Table of elastic constant C44, Young's modulus and Debye temperature for crystals that contain zirconium

This section reports elastic constant C44, Young's modulus and Debye temperature of 15 crystals that contain zirconium, computed with MACE-MPA-0 in MACE. Whether each of these crystals can be synthesised is not shown by calculations of this kind, and some are known only on paper.

| crystal | structure | C44 (GPa) | Young's modulus (GPa) | elastic Debye temperature (K) |
|---|---|---|---|---|
| ZrRh | CsCl type | 38 | 87 | 239.3 |
| Zr2V3Ni | R-3m | 38 | 97 | 304.1 |
| ZrMnF6 | Fm-3m | 11 | 68 | 370.9 |
| CaMgZr2P4 | P4/mmm | 38 | 135 | 455.4 |
| ZrHf2WN4 | P3m1 | 125 | 326 | 470.3 |
| ZrAl3 | Cu3Au type | 74 | 155 | 493.3 |
| NaLaZr2O6 | P4/mmm | 47 | 183 | 505.8 |
| MgZr2ZnO6 | R3 | 62 | 172 | 525.7 |
| ZrMoN2 | P-3m1 | 124 | 291 | 555.4 |
| ZrCr4N5 | R-3m | 103 | 215 | 561.0 |
| ZrTiMoN3 | I4mm | 71 | 269 | 572.2 |
| ZrHfTi2N4 | P4mm | 105 | 338 | 606.2 |
| Zr4HfCN4 | R-3m | 166 | 374 | 607.5 |
| ZrTaNb2N4 | P3m1 | 157 | 435 | 626.0 |
| Zr2CN | P4/mmm | 163 | 437 | 723.6 |

The Young's modulus ranges from 68 GPa for ZrMnF6 to 437 GPa for Zr2CN. Crystals with a higher Young's modulus tend to have a higher elastic constant C44 as well, though not in every case.

NaLaZr2O6 and ZrAl3 do not follow this tendency. NaLaZr2O6 has the higher Young's modulus (183 GPa against 155 GPa), but its elastic constant C44 (47 GPa) is lower than that of ZrAl3 (74 GPa). The mean Young's modulus is 336 GPa over the 8 crystals that contain nitrogen and 128 GPa over all other entries.